**Calculated mean nearest-neighbour distance, minimum optical phonon frequency and Debye temperature of crystals that contain tin**

Shown below are 9 crystals that contain tin with their mean nearest-neighbour distance, minimum optical phonon frequency and Debye temperature. All values were calculated with PET-OMat-S+D3(BJ) using UPET 0.3.1.

| crystal | structure | mean nearest-neighbour distance (Å) | min. optical phonon at Γ (cm⁻¹) | elastic Debye temperature (K) |
|---|---|---|---|---|
| Sn3N4 | P6_3/m | 2.0381 | -205.1 | 256.42 |
| TiSnS4 | Imma | 2.4637 | -119.0 | 323.82 |
| Si6GeSn5 | P3m1 | 2.4847 | 28.9 | 309.25 |
| Cd5SnSeS5 | Cm | 2.5572 | 32.2 | 180.39 |
| SiGeSn2 | R3m | 2.6169 | 40.9 | 275.02 |
| MgCdSn2P4 | I-4 | 2.5223 | 65.5 | 298.72 |
| Hf2AgIrSn2 | R3m | 2.6969 | 67.5 | 252.33 |
| GeSnO4 | Cmmm | 1.9411 | 87.7 | 572.35 |
| Si5SnN8 | Pm | 1.7519 | 101.4 | 692.08 |

Of the crystals in the table, Si5SnN8 has the highest Debye temperature at 692.08 K, and Cd5SnSeS5 has the lowest, at 180.39 K. The mean nearest-neighbour distance and the Debye temperature broadly move in opposite directions: where the mean nearest-neighbour distance is larger, the Debye temperature is mostly lower. Si6GeSn5 and Sn3N4 go against this tendency. The mean nearest-neighbour distance of Si6GeSn5 is larger (2.4847 Å against 2.0381 Å), while its Debye temperature is higher: 309.25 K against 256.42 K.

A negative entry in the phonon table should be read as an imaginary frequency. Such a frequency means that this form of the structure is not stable.